I ran 18 crystals of space group R3 that contain oxygen through VASP at the PBE+U level. The table gives their maximum atomic spin moment, volume per atom and band gap on the k-point mesh. A gap below 0.1 eV counts as zero.

| crystal | max. spin moment of an atom (μB) | volume per atom (Å³) | gap on the k-point mesh (eV) |
|---|---|---|---|
| MnCrSb2O6 | 4.12 | 13.2 | 0.00 |
| SrCr2BiO6 | 2.81 | 12.3 | 0.00 |
| VAg7O6 | 0.00 | 15.7 | 0.30 |
| MgZnCr2O6 | 2.14 | 10.3 | 0.52 |
| Cr2InSbO6 | 2.96 | 11.9 | 1.23 |
| MnFe2AsO6 | 4.60 | 10.8 | 1.27 |
| TiVNi2O6 | 1.78 | 10.3 | 1.40 |
| MgVSb2O6 | 1.02 | 13.3 | 1.53 |
| GaFe2AsO6 | 4.25 | 11.0 | 1.55 |
| V6MnPb2O18 | 4.54 | 13.3 | 1.65 |
| Cr2BiSbO6 | 2.94 | 12.6 | 1.66 |
| GaNi2SbO6 | 1.77 | 10.7 | 1.72 |
| ScFe2BiO6 | 4.23 | 12.0 | 2.30 |
| Mn3SbO4F3 | 4.62 | 22.5 | 2.31 |
| Nb6FePb2O18 | 3.70 | 14.8 | 2.38 |
| AlFe3B6O15 | 4.34 | 11.2 | 2.52 |
| Al3FeB6O15 | 4.33 | 10.5 | 2.81 |
| Fe3PO4F3 | 3.75 | 17.5 | 3.37 |

There is no clear trend between volume per atom and band gap on the k-point mesh in these crystals.